## Calculated linear thermal expansion coefficient at 300 K, longitudinal speed of sound, Debye temperature and formation energy for crystals that contain copper

This memo covers 13 crystals that contain copper. For each one the table gives linear thermal expansion coefficient at 300 K, longitudinal speed of sound, Debye temperature and formation energy, as calculated with PBEsol in Quantum ESPRESSO.

| crystal | linear thermal expansion at 300 K (×10⁻⁶/K) | longitudinal speed of sound (km/s) | elastic Debye temperature (K) | formation energy (eV/atom) |
|---|---|---|---|---|
| ScCu2Si2 (I4/mmm) | 11 | 6.627 | 508 | -0.56 |
| Al2Cu (I4/mcm) | 14 | 6.132 | 431 | -0.18 |
| AlCuRh2 (P4/mmm) | 9 | 5.924 | 433 | -0.52 |
| SrCu2Si2 (I4/mmm) | 13 | 5.771 | 437 | -0.40 |
| YIn2Cu3O6 (C2/m) | 2 | 5.446 | 331 | -1.57 |
| ScCu (CsCl type) | 13 | 5.389 | 371 | -0.28 |
| NiCu3 (Cu3Au type) | 13 | 5.358 | 385 | 0.01 |
| CuRh2Sn (Heusler) | 10 | 5.201 | 349 | -0.36 |
| ScInCu2 (Heusler) | 14 | 4.919 | 349 | -0.36 |
| Cu2Pt (Immm) | 11 | 4.559 | 303 | -0.11 |
| HfInCu2 (Heusler) | 12 | 4.402 | 299 | -0.22 |
| Al2CuAu (P2/m) | 18 | 4.378 | 268 | -0.21 |
| Ba2CuClO2 (R-3m) | 11 | 3.866 | 210 | -2.16 |

For Debye temperature, the range runs from 210 K for Ba2CuClO2 up to 508 K for ScCu2Si2. Sorting by longitudinal speed of sound mostly sorts by Debye temperature as well: crystals with a higher longitudinal speed of sound generally show a higher Debye temperature. The trend breaks for Al2Cu and SrCu2Si2. With 6.132 km/s against 5.771 km/s, the longitudinal speed of sound of Al2Cu is higher, while its Debye temperature of 431 K is lower than the 437 K of SrCu2Si2. YIn2Cu3O6 and NiCu3 do not follow the trend either. The longitudinal speed of sound of YIn2Cu3O6 is higher (5.446 km/s versus 5.358 km/s), while its Debye temperature is lower (331 K versus 385 K for NiCu3).